For 9 crystals that contain oxygen, the effective electron mass, band gap and effective hole mass were calculated with r2SCAN+rVV10 using VASP 6.6.1, and the results are collected in the table. All structures used here had first been relaxed with PBE. Unlike the other columns, the mean atomic mass did not come from the calculations. It followed directly from the formula.

```
crystal            electron mass (mₑ)  mean atomic mass (u)  band gap (eV)  hole mass (mₑ)
SiGeSn2O8 (Pm)                  0.239                 38.84           1.80            1.60
Mg2Sn3O8 (P6_3mc)               0.289                 40.98           2.47            3.16
CdSi2SnO7 (C2)                  0.366                 36.30           3.15            1.83
GeO2 (P6_322)                   0.446                 34.88           3.53            2.54
SiGe3O8 (P3)                    0.507                 31.16           3.91            2.40
SiGeO4 (P6_3)                   0.533                 27.45           4.63            2.16
CdCO3 (R-3c)                    0.551                 34.48           3.12            1.78
Si3GeO8 (P3)                    0.608                 23.74           5.00            1.93
ScTaO4 (P2_1/c)                 1.422                 48.32           4.14            1.41
```

In this set, the effective electron mass was largest for ScTaO4, with 1.422 mₑ, and smallest for SiGeSn2O8, with 0.239 mₑ. Across the table, the effective electron mass was generally larger for crystals whose band gap was larger. Against this tendency, GeO2 had a larger band gap than CdCO3 (3.53 eV against 3.12 eV) but an effective electron mass that was smaller (0.446 mₑ against 0.551 mₑ). A mean effective electron mass of 0.298 mₑ was found for the 3 crystals that contain tin, and one of 0.678 mₑ for all others.